We calculate the volume per atom, formation energy and bulk modulus of 14 crystals of space group P-43m with PET-OMAD-S in UPET 0.3.1, and the table below gives the results. Unlike the other columns, the mean atomic mass follows directly from the formula. Calculations of this kind do not show whether all of these crystals can be made, and some exist only on paper.

| crystal | volume per atom (Å³) | formation energy (eV/atom) | bulk modulus (GPa) | mean atomic mass (u) |
|---|---|---|---|---|
| Ta3SiC4 | 13.0 | 0.080 | 219.7 | 77.4 |
| Sc3GaN4 | 13.5 | -1.399 | 148.6 | 32.6 |
| Al3Ga5Au4 | 18.4 | -0.314 | 91.6 | 101.5 |
| Zn3CuS4 | 18.6 | -0.625 | 77.5 | 48.5 |
| Li4Mg4BiAs3 | 20.9 | -0.644 | 43.4 | 46.6 |
| Ga3InP4 | 21.4 | -0.334 | 74.8 | 56.0 |
| Mg4Ag4Sb3As | 21.9 | -0.235 | 65.0 | 80.7 |
| Lu3ScAu4Sn4 | 23.3 | -0.813 | 90.0 | 152.7 |
| In7Au4Sn | 23.5 | -0.233 | 67.9 | 142.5 |
| Zn3CdSe4 | 23.7 | -0.635 | 59.0 | 78.1 |
| In4AsP3 | 26.1 | -0.199 | 61.9 | 78.4 |
| Cu3AgI4 | 28.1 | -0.252 | 43.5 | 100.8 |
| Zn3CdTe4 | 29.5 | -0.389 | 47.4 | 102.4 |
| Cs4TiSe4 | 39.2 | -1.214 | 12.8 | 99.5 |

For these crystals, the formation energy tells us little about the mean atomic mass: the two show no clear relation. A close match in formation energy (-0.235 eV/atom for Mg4Ag4Sb3As, -0.233 eV/atom for In7Au4Sn) does not carry over to the mean atomic mass, which is 80.7 u for Mg4Ag4Sb3As and 142.5 u for In7Au4Sn.